## Films with (110) faces: surface energy and mean nearest-neighbour distance

For 15 films with (110) faces I computed the surface energy and mean nearest-neighbour distance with PET-MAD-S 1.6 in UPET, and the results are collected in the table below.

```
crystal         crystal structure    film  surface energy (J/m²)  mean nearest-neighbour distance (Å)
TiTaNb2C4(110)               P4mm  11.1 Å                  1.595                                 2.14
ZnS(110)              zinc blende   5.7 Å                  0.583                                 2.27
Ta(110)                       bcc   9.3 Å                  2.529                                 2.75
BiVO4(110)               I4_1/amd   5.2 Å                  0.513                                 1.79
Ac(110)                       fcc  11.7 Å                  0.662                                 3.87
WGe2(110)                  I4/mmm   9.4 Å                  1.516                                 2.59
GaP(110)              zinc blende   5.8 Å                  0.925                                 2.33
LiAg(110)               CsCl type   9.0 Å                  0.644                                 2.69
LiGe2N3(110)               Cmc2_1   9.6 Å                  1.495                                 1.83
AlN(110)                rock salt  12.9 Å                  3.416                                 1.96
GeO2(110)                  rutile   9.4 Å                  1.229                                 1.84
LuAuSn(110)          half-Heusler   4.6 Å                  1.262                                 2.78
ZnTe(110)             zinc blende  10.7 Å                  0.355                                 2.61
TiTaSi4(110)                 C2/m   3.4 Å                  2.143                                 2.39
Zr2CN(110)                 P4/mmm   9.2 Å                  1.608                                 2.25
```

The mean nearest-neighbour distance is largest for Ac(110), at 3.87 Å, and smallest for BiVO4(110), at 1.79 Å. In this table the surface energy and the mean nearest-neighbour distance show no clear relation to each other.